Below are 9 gallium vacancies. For each one, VASP calculations at the r2SCAN level give the outward shift of the neighbours and maximum shift of a host atom shown.

| crystal | crystal structure | defect | mean outward shift of neighbours (Å) | max. shift of a host atom (Å) |
|---|---|---|---|---|
| Ga5SbAsP3 | R3m | Ga vacancy (site 5 of 5), cell of 29 atoms | -0.515 | 2.11 |
| GaCuS2 | R-3m | Ga vacancy, cell of 27 atoms | 0.222 | 0.23 |
| Al2Ga2SbN3 | Pm | Ga vacancy (next to 1 N), cell of 31 atoms | 0.069 | 0.10 |
| Al2Ga2SbAs2P | Fmm2 | Ga vacancy, cell of 31 atoms | -0.156 | 0.48 |
| AlGa3InSb5 | R3m | Ga vacancy (site 2 of 3), cell of 29 atoms | -0.234 | 0.26 |
| SrGa2 | P6/mmm | Ga vacancy, cell of 23 atoms | 0.082 | 0.08 |
| Al2Ga3Sb3As2 | R3m | Ga vacancy (next to 1 As and 3 Sb), cell of 29 atoms | -0.314 | 0.36 |
| Ga2Pt | antifluorite | Ga vacancy, cell of 23 atoms | 0.061 | 0.06 |
| Ga2AsP | P-4m2 | Ga vacancy (next to 4 P), cell of 31 atoms | -0.055 | 0.08 |

In general, a larger outward shift of the neighbours goes with a smaller maximum shift of a host atom in this table. The Ga vacancy in GaCuS2 and the Ga vacancy in Ga2Pt go against the tendency. The outward shift of the neighbours of the Ga vacancy in GaCuS2 is larger (0.222 Å, compared with 0.061 Å), and still its maximum shift of a host atom is larger: 0.23 Å compared with 0.06 Å.